# Calculated maximum gap near the Fermi level and defect formation energy of germanium vacancies

This table presents the maximum gap near the Fermi level and defect formation energy of 10 germanium vacancies. The values were computed with PBE using GPAW.

```
crystal     crystal structure                                       defect  max. gap near the Fermi level (eV)  defect formation energy (eV)
Ge2TeS                     Cm   Ge vacancy (6-fold site), cell of 35 atoms                                0.74                         0.693
GeSeS                       –          Ge vacancy, sheet, cell of 47 atoms                                0.35                         1.758
Si5GeC4                   I-4                 Ge vacancy, cell of 39 atoms                                0.48                         2.185
Si3Ge5                  P-43m  Ge vacancy (next to 4 Ge), cell of 31 atoms                                0.20                         2.730
Si3Ge3N8                   C2   Ge vacancy (site 1 of 2), cell of 27 atoms                                1.95                         7.775
Si2Ge3SnN8                 Pm   Ge vacancy (site 3 of 3), cell of 27 atoms                                1.06                         8.332
Ge3N4                  P6_3/m                 Ge vacancy, cell of 41 atoms                                1.16                         8.762
SiGeO4               P2_12_12                 Ge vacancy, cell of 23 atoms                                2.74                         9.898
HfSiGe2O8                  P2   Ge vacancy (site 2 of 2), cell of 23 atoms                                2.53                         9.985
Zn2GeSnO6                  R3                 Ge vacancy, cell of 39 atoms                                1.33                        10.003
```

As a rule, those crystals whose defect formation energy is higher also have a maximum gap near the Fermi level that is larger. An exception is the Ge vacancy in Si3Ge5 compared with the Ge vacancy in Ge2TeS. Its defect formation energy is higher: 2.730 eV versus 0.693 eV. Its maximum gap near the Fermi level is smaller: 0.20 eV versus 0.74 eV. Among the crystals in the table, the Ge vacancy in SiGeO4 has the largest maximum gap near the Fermi level, at 2.74 eV, while the Ge vacancy in Si3Ge5 has the smallest, at 0.20 eV. The 3 crystals that contain oxygen have a mean maximum gap near the Fermi level of 2.20 eV, compared with 0.85 eV for the others.

Defect energies are for neutral defects, with atoms exchanged with the pure elements.